### Crystals of two elements: Poisson's ratio and Debye temperature

Calculated with MACE-MPA-0 in MACE, the Poisson's ratio and Debye temperature of 10 crystals of two elements are listed here. The mean atomic masses are fixed by the formulas and were not calculated.

```
crystal          mean atomic mass (u)  Poisson's ratio  elastic Debye temperature (K)
Mn2Fe3 (C2/m)                      55           0.1961                            452
HfSi2 (Cmcm)                       78           0.2062                            485
AlN (P6_3/mmc)                     20           0.2645                            928
YZn (CsCl type)                    77           0.2680                            275
HfO2 (P2_1/c)                      70           0.3050                            446
Ge3Sn (P-4m2)                      84           0.3058                            244
Ti5Ru3 (P4/mmm)                    68           0.3083                            449
HfO2 (Pbca)                        70           0.3197                            404
Cu5Pt (C2/m)                       85           0.3383                            313
CoAg3 (R-3m)                       96           0.3547                            239
```

Debye temperature ranges from 239 K for CoAg3 to 928 K for AlN. A higher mean atomic mass tends to go with a lower Debye temperature, with some exceptions. An exception is HfSi2. Its mean atomic mass, 78 u, is higher than that of HfO2 (P2_1/c), 70 u, but its Debye temperature, 485 K, is higher than the 446 K of HfO2 (P2_1/c).